Results for crystals that contain lutetium: densities of states near the Fermi level

Entries: 10 crystals that contain lutetium. Columns: densities of states near the Fermi level, as calculated with r2SCAN in VASP. Geometries come from an earlier relaxation with PBEsol. Mean atomic mass comes from the formula alone, not from the calculations.

```
crystal             mean atomic mass (u)  DOS within 0.2 eV of the Fermi level (states/eV per atom)
KLuIrO4 (I4mm)                     67.18                                                      0.598
LuOs2Si2 (I4/mmm)                 122.32                                                      0.559
Lu4Ag2AuRu (R-3m)                 151.71                                                      0.500
LuAu (CsCl type)                  185.97                                                      0.454
LuIn3 (Cu3Au type)                129.86                                                      0.413
LuFePO (P4/nmm)                    69.45                                                      0.387
LuYMgGe2 (Cmmm)                    86.69                                                      0.231
LuZnFeO4 (R3m)                     51.46                                                      0.196
Lu2AlAs3 (P-6m2)                  100.28                                                      0.152
Lu2BiSb (R-3m)                    170.17                                                      0.120
```

Across these entries the mean atomic mass and the density of states near the Fermi level vary without a clear pattern between them.